This page gathers volume per atom and density of states near the Fermi level for 8 crystals that contain sulfur. None of these numbers are measured. They come from LDA calculations run in CP2K. Unlike the other columns, the mean atomic mass is taken from the formula and not from the calculations.

| crystal | structure | mean atomic mass (u) | volume per atom (Å³) | DOS within 0.2 eV of the Fermi level (states/eV per atom) |
|---|---|---|---|---|
| TiMoS4 | Pm | 45.3 | 16.87 | 0.57 |
| Cd4SnS5 | R-3m | 72.9 | 20.16 | 0.11 |
| Mg3S2 | R32 | 27.4 | 20.74 | 0.49 |
| CuSbS2 | P3m1 | 62.4 | 21.03 | 0.60 |
| Hg2TeS | P4/mmm | 140.2 | 23.57 | 0.46 |
| Sn2TeSe2S | P3m1 | 92.5 | 25.16 | 0.46 |
| In2Te2S | R-3m | 103.4 | 26.78 | 0.40 |
| HgPbTeS | P3m1 | 141.9 | 31.57 | 0.04 |

On the whole, a higher mean atomic mass goes with a lower density of states near the Fermi level in this table. Expect some exceptions. Compare Hg2TeS with Cd4SnS5: Hg2TeS has a higher mean atomic mass (140.2 u versus 72.9 u), and still its density of states near the Fermi level of 0.46 states/eV per atom is higher than the 0.11 states/eV per atom of Cd4SnS5.

Hg2TeS and HgPbTeS almost match in mean atomic mass, at 140.2 u and 141.9 u, but differ clearly in density of states near the Fermi level, at 0.46 states/eV per atom and 0.04 states/eV per atom. The highest density of states near the Fermi level in the table belongs to CuSbS2 (0.60 states/eV per atom). The lowest density of states near the Fermi level belongs to HgPbTeS (0.04 states/eV per atom).